This table gives the change in volume per atom and substitution energy for 6 tellurium-doped crystals that contain oxygen. The values come from calculations with MACE-MPA-0, done in MACE 0.3.16.

| crystal | crystal structure | defect | change in volume (%) | substitution energy (eV) |
|---|---|---|---|---|
| In2Ge2O7 | Fd-3m | Te-doped, cell of 44 atoms | 7.8 | 6.83 |
| LiNbO3 | R3c | Te-doped, cell of 40 atoms | 3.9 | 5.34 |
| MgO2 | Pa-3 | Te-doped, cell of 48 atoms | 1.8 | 3.82 |
| RbYSO | Pmm2 | Te-doped, cell of 32 atoms | 3.0 | 1.21 |
| ThSeO | P4/nmm | Te-doped, cell of 24 atoms | 1.7 | 1.09 |
| Cd5S4O | I-4m2 | Te-doped, cell of 30 atoms | 2.2 | 0.71 |

The change in volume per atom of Te-doped In2Ge2O7 is 7.8 %, the largest in the table. The change in volume per atom of Te-doped ThSeO is 1.7 %, the smallest. Most crystals with a larger change in volume per atom also have a higher substitution energy. The rule is not strict. Te-doped RbYSO and Te-doped MgO2 go against this tendency. The change in volume per atom of Te-doped RbYSO is larger, 3.0 % against 1.8 %. Yet its substitution energy is lower, 1.21 eV against 3.82 eV.

All defects here carry no charge. The energies refer to exchange of atoms with the pure elements.